## Calculated shear modulus and c-axis Drude plasma energy for crystals of two elements

The table covers 11 crystals of two elements. Its columns give the shear modulus and c-axis Drude plasma energy, computed with r2SCAN in the unnamed plane-wave code.

| crystal | shear modulus (GPa) | c-axis Drude plasma energy (eV) |
|---|---|---|
| Ta2Co (I4/mcm) | 82 | 3.574 |
| Al3W2 (I4/mmm) | 73 | 3.635 |
| LiCu2 (P6/mmm) | 23 | 8.699 |
| MoB2 (P6/mmm) | 175 | 9.095 |
| AlRh (NiAs type) | 74 | 7.986 |
| ZnPt (P4/mmm) | 72 | 8.920 |
| Nb2C (CdI2 type) | 104 | 3.295 |
| TiMo2 (CdI2 type) | 70 | 6.126 |
| CaPd5 (P6/mmm) | 54 | 5.729 |
| AlCu (R-3m) | 50 | 7.324 |
| SrSi2 (R-3m) | 46 | 2.324 |

The c-axis Drude plasma energy ranges from 2.324 eV for SrSi2 to 9.095 eV for MoB2. The shear modulus says little about the c-axis Drude plasma energy here. The two do not follow each other in any clear way. A near match in shear modulus (73 GPa for Al3W2, 74 GPa for AlRh) does not mean a near match in c-axis Drude plasma energy. Here it is 3.635 eV against 7.986 eV.